Calculated values of change in volume per atom and distance to the site's neighbours for lanthanum-doped crystals that contain oxygen

Calculations with PBE, carried out in VASP, gave the change in volume per atom and distance to the site's neighbours of 18 lanthanum-doped crystals that contain oxygen shown in the table.

```
crystal,crystal structure,defect,change in volume (%),mean distance to neighbours (Å)
BiFeO3,R3c,"La-doped, cell of 30 atoms",7.53,2.3840
BaSrNb2O6,Fm-3m,"La-doped, cell of 40 atoms",0.15,2.8598
Sr3HfTi2O9,P4/mmm,"La-doped, cell of 30 atoms",0.20,2.7806
BaTi2As2O,P4/mmm,"La-doped, cell of 24 atoms",-3.07,3.8112
LuY3O6,R3,"La-doped, cell of 30 atoms",1.38,2.4463
CeO2,fluorite,"La-doped, cell of 24 atoms",1.85,2.4679
Hf2NbRuO8,Cmm2,"La-doped, cell of 24 atoms",4.46,2.3512
Ba2SrZr3O9,P-3m1,"La-doped, cell of 30 atoms",-0.44,2.9517
MgZnO2,P3m1,"La-doped, −1% biaxial strain in the (0001) plane, cell of 36 atoms",2.67,2.2641
Zn3CdO4,P-4m2,"La-doped, cell of 32 atoms",2.36,2.2847
MgZn2O3,Cmc2_1,"La-doped, cell of 24 atoms",6.77,2.2696
MgZnCdO3,P3m1,"La-doped, cell of 24 atoms",5.37,2.2779
BaTiO3,R3m,"La-doped, −1% biaxial strain in the (0001) plane, cell of 35 atoms",-1.89,2.7745
BaO,rock salt,"La-doped, cell of 32 atoms",-1.71,2.5282
HfTiPb2O6,Pmm2,"La-doped, cell of 40 atoms",8.97,2.4699
Zn2CdO3,P3m1,"La-doped, cell of 24 atoms",2.87,2.2714
SrTiO3,cubic perovskite,"La-doped, cell of 40 atoms",0.12,2.7393
Ba2ZrTiO6,P4mm,"La-doped, cell of 40 atoms",4.74,2.3306
```

The largest distance to the site's neighbours in the set belonged to La-doped BaTi2As2O, at 3.8112 Å, while La-doped MgZnO2 had the smallest distance to the site's neighbours, at 2.2641 Å. In most cases, a larger change in volume per atom was accompanied by a smaller distance to the site's neighbours. For La-doped HfTiPb2O6 and La-doped MgZnO2, the relation was reversed: La-doped HfTiPb2O6 had the larger change in volume per atom (8.97 %, compared with 2.67 %), yet its distance to the site's neighbours (2.4699 Å) was larger than that of La-doped MgZnO2 (2.2641 Å).